The table lists the bulk modulus, shear modulus and mean nearest-neighbour distance of 11 crystals of three elements, calculated with PET-MAD-S 1.6+D3(BJ) in UPET.

```
crystal   structure  bulk modulus (GPa)  shear modulus (GPa)  mean nearest-neighbour distance (Å)
Al2SiO5        C2/c              247.86               156.10                                1.775
ZnHgS2        P-4m2               67.28                19.64                                2.390
CaCdI4         P2/m               14.76                 8.38                                3.032
Zn4HgTe5       Imm2               47.60                21.33                                2.646
AlGa4P5         R3m               81.72                49.66                                2.348
Zn2PBr          R3m               40.50                20.97                                2.348
BiSbI6         P312               10.91                 6.34                                3.039
Cd2TeSe         R3m               43.77                14.00                                2.690
Cd4HgS5        Imm2               61.09                12.93                                2.534
Ta3NbP4          C2              174.24               103.07                                2.515
In2TeSe         R3m               26.81                14.36                                2.742
```

The mean nearest-neighbour distance and the shear modulus broadly run in opposite directions: crystals with a larger mean nearest-neighbour distance generally have a lower shear modulus. For Ta3NbP4 and Zn2PBr the order is different: Ta3NbP4 has the larger mean nearest-neighbour distance (2.515 Å versus 2.348 Å), while its shear modulus (103.07 GPa) is higher than that of Zn2PBr (20.97 GPa). With mean nearest-neighbour distance values of 2.534 Å and 2.515 Å, Cd4HgS5 and Ta3NbP4 are nearly matched, while their shear modulus values of 12.93 GPa and 103.07 GPa are not.